Table of bulk modulus, lattice parameter a and elastic constant C44: crystals with the Heusler structure that contain molybdenum

For 7 crystals with the Heusler structure that contain molybdenum, the bulk modulus, lattice parameter a and elastic constant C44 were calculated with r2SCAN using the unnamed plane-wave code, and the table gives the results.

| crystal | bulk modulus (GPa) | a (Å) | C44 (GPa) |
|---|---|---|---|
| AlRu2Mo | 262.04 | 6.0803 | 121 |
| AlNi2Mo | 215.47 | 5.8612 | 110 |
| V2FeMo | 242.54 | 5.9026 | 92 |
| TaWMo2 | 269.55 | 6.3713 | 100 |
| TaNbMo2 | 233.47 | 6.4349 | 58 |
| NbNiMo2 | 220.77 | 6.2088 | 83 |
| ZrNbMo2 | 186.24 | 6.5424 | 17 |

Where the lattice parameter a is larger, the elastic constant C44 is usually lower. The tendency fails for AlRu2Mo and AlNi2Mo. Although AlRu2Mo has the larger lattice parameter a, 6.0803 Å against 5.8612 Å, its elastic constant C44 of 121 GPa is higher than the 110 GPa of AlNi2Mo. Of the crystals listed, 3 contain niobium. Their mean elastic constant C44 is 53 GPa, while that of the others is 106 GPa.